## Volume per atom and density of crystals with the fluorite structure

The table holds calculated volume per atom and density. It covers 8 crystals with the fluorite structure. The calculations used RPBE in VASP. The mean atomic mass is not a calculated result. It follows from the formula.

```
crystal  volume per atom (Å³)  mean atomic mass (u)  density (g/cm³)
PbF2                   18.330                  81.7              7.4
CoSi2                  12.999                  38.4              4.9
CeO2                   13.908                  57.4              6.8
LiGa2                  18.770                  48.8              4.3
RuSi2                  15.454                  52.4              5.6
CdF2                   14.499                  50.1              5.7
NiSi2                  13.709                  38.3              4.6
MgO2                   10.521                  18.8              3.0
```

There is a positive tendency. Where the mean atomic mass is higher, the volume per atom is mostly larger too. An exception: CeO2 has a higher mean atomic mass than LiGa2 (57.4 u against 48.8 u). Its volume per atom is smaller all the same (13.908 Å³ against 18.770 Å³). The volume per atom is largest for LiGa2, 18.770 Å³, and smallest for MgO2, 10.521 Å³.